## Mean nearest-neighbour distance, density of states near the Fermi level and formation energy of crystals of space group Pmm2

Using Quantum ESPRESSO 7.5 with PBEsol, we computed the mean nearest-neighbour distance, density of states near the Fermi level and formation energy of 13 crystals of space group Pmm2. The results are listed in the table. The mean atomic mass was not calculated in the runs. It was worked out from the chemical formula.

| crystal | mean nearest-neighbour distance (Å) | DOS within 0.2 eV of the Fermi level (states/eV per atom) | formation energy (eV/atom) | mean atomic mass (u) |
|---|---|---|---|---|
| NbVN2 | 2.100 | 0.14 | -1.3216 | 43 |
| HfNb2MoN4 | 2.184 | 0.19 | -1.2953 | 65 |
| HfCrN2 | 2.107 | 0.22 | -1.0762 | 65 |
| KInSeO | 2.350 | 0.15 | -1.0695 | 62 |
| NbMo3C2N2 | 2.170 | 0.22 | -0.6314 | 54 |
| ZrTi2MoSi4 | 2.568 | 0.65 | -0.4839 | 49 |
| Zr2TiWSi4 | 2.582 | 0.44 | -0.4772 | 66 |
| HfTi2MoSi4 | 2.574 | 0.64 | -0.4628 | 60 |
| HfNbW2C4 | 2.188 | 0.62 | -0.1594 | 86 |
| MnFeCoNi5 | 2.451 | 0.78 | -0.0684 | 58 |
| TaAlCoCu | 2.430 | 0.64 | -0.0460 | 83 |
| CuAu3 | 2.760 | 0.32 | 0.0129 | 164 |
| TiNb | 2.697 | 1.38 | 0.1228 | 70 |

I found that a larger mean nearest-neighbour distance usually went together with a higher formation energy. This did not hold for Zr2TiWSi4 and TaAlCoCu. The mean nearest-neighbour distance of Zr2TiWSi4 was larger, 2.582 Å against 2.430 Å, yet its formation energy was lower, -0.4772 eV/atom against -0.0460 eV/atom.